## Calculated band gap, bulk modulus, shear modulus and mean nearest-neighbour distance for crystals of three elements

Here we have 9 crystals of three elements, and for each of them the band gap, bulk modulus, shear modulus and mean nearest-neighbour distance as calculated with r2SCAN. The calculations were run in VASP 6.6.1.

```
crystal            band gap (eV)  bulk modulus (GPa)  shear modulus (GPa)  mean nearest-neighbour distance (Å)
ZrHfO4 (I4_1/a)              4.8              197.10                 68.2                                 2.05
GdLuO3 (P3m1)                4.4              152.76                 46.5                                 2.27
K2SnCl6 (Fm-3m)              3.0               16.74                  8.7                                 2.68
GeSnS4 (P222_1)              2.6               19.67                 12.2                                 2.29
Ca3MgSe4 (Pm-3m)             1.8               54.49                 37.2                                 2.92
Zr2CN (Pmmm)                 0.0              244.86                179.6                                 2.30
ScNbB4 (P6/mmm)              0.0              243.77                244.9                                 2.02
Hf3InN4 (Pm-3m)              0.0              241.56                126.8                                 2.28
CsHgSb (P6_3/mmc)            0.0               23.05                 12.8                                 3.25
```

The bulk modulus and the shear modulus tend to move together. A higher bulk modulus usually comes with a higher shear modulus, but not in every case. One exception is Zr2CN compared with ScNbB4. Although the bulk modulus of Zr2CN is higher, at 244.86 GPa against 243.77 GPa, its shear modulus of 179.6 GPa is lower than the 244.9 GPa of ScNbB4. ScNbB4 and Hf3InN4 have nearly the same bulk modulus, 243.77 GPa and 241.56 GPa, yet their shear moduli differ clearly: 244.9 GPa against 126.8 GPa. No crystal in the table exceeds Zr2CN in bulk modulus, which reaches 244.86 GPa there, and none falls below K2SnCl6, at 16.74 GPa.